### Calculated distance to the site's neighbours and change in volume per atom of point defects in crystals that contain bismuth

For 10 point defects in crystals that contain bismuth we tabulate the distance to the site's neighbours and change in volume per atom. These are computed results, obtained with PBE using CP2K 2026.2.

| crystal | crystal structure | defect | mean distance to neighbours (Å) | change in volume (%) |
|---|---|---|---|---|
| La4BiSb3 | Pm-3m | S-doped, cell of 32 atoms | 3.16 | -2.2 |
| LuBi | rock salt | 12.5% Hf | 3.05 | -1.9 |
| Bi | R-3m | 6.25% Pb | 3.12 | -0.8 |
| PtBi2 | P31m | 16.7% Pb | 2.83 | -0.4 |
| NbZn2BiN4 | Pm | Pb-doped, −0.75% biaxial strain in the (010) plane, cell of 32 atoms | 2.45 | -0.3 |
| CsBi2 | cubic Laves | Pb-doped, cell of 24 atoms | 3.49 | 0.4 |
| YBiO4 | I4_1/amd | Pb-doped, cell of 24 atoms | 2.42 | 1.0 |
| Bi2SeO2 | I4/mmm | Sb-doped, cell of 25 atoms | 3.65 | 2.5 |
| YPtBi | R3m | 25% Zn, −1.5% biaxial strain in the (111) plane | 2.95 | 3.0 |
| Y2BiO2 | I4/mmm | 25% S | 2.50 | 10.2 |

For the change in volume per atom, the extremes are Y2BiO2 with 25% S (10.2 %) and S-doped La4BiSb3 (-2.2 %), the former being the largest and the latter the smallest. Knowing the change in volume per atom of a crystal here tells us little about its distance to the site's neighbours. Averaged over the 3 crystals that contain yttrium, the change in volume per atom is 4.7 %. For the remaining crystals it is -0.4 %.